# Comparing effective electron mass and band gap in crystals that contain oxygen

Using GPAW with PBE, the effective electron mass and band gap were calculated for 7 crystals that contain oxygen. The table below shows what came out. The atomic positions and cell shapes come from an earlier relaxation with PBEsol. The mean atomic mass is not a result of the calculations. It follows directly from the chemical formula. With PBE, calculated band gaps are usually somewhat smaller than measured ones.

```
crystal    structure  mean atomic mass (u)  electron mass (mₑ)  band gap (eV)
MgGeO3           R32                    29               0.300            2.9
Si2GeSnO8       Immm                    31               0.308            2.5
Mg4SiSnO8       P3m1                    27               0.427            3.0
LaLuAl2O6      Fm-3m                    46               0.493            3.3
CaAlSnBO6         R3                    29               0.518            3.0
GeO2          C222_1                    35               0.665            3.6
TiCO4         P6_3mc                    21               2.842            3.6
```

The 3 crystals that contain tin have a mean band gap of 2.8 eV, while the rest have a mean of 3.4 eV. There is a tendency in the table: where the effective electron mass is larger, the band gap is usually larger as well. It is a tendency, not a strict law, so some crystals may not follow it. One exception is given by Si2GeSnO8 and MgGeO3, with values of effective electron mass of 0.308 mₑ and 0.300 mₑ and values of band gap of 2.5 eV and 2.9 eV. Here the crystal with the larger effective electron mass, Si2GeSnO8, has the smaller band gap.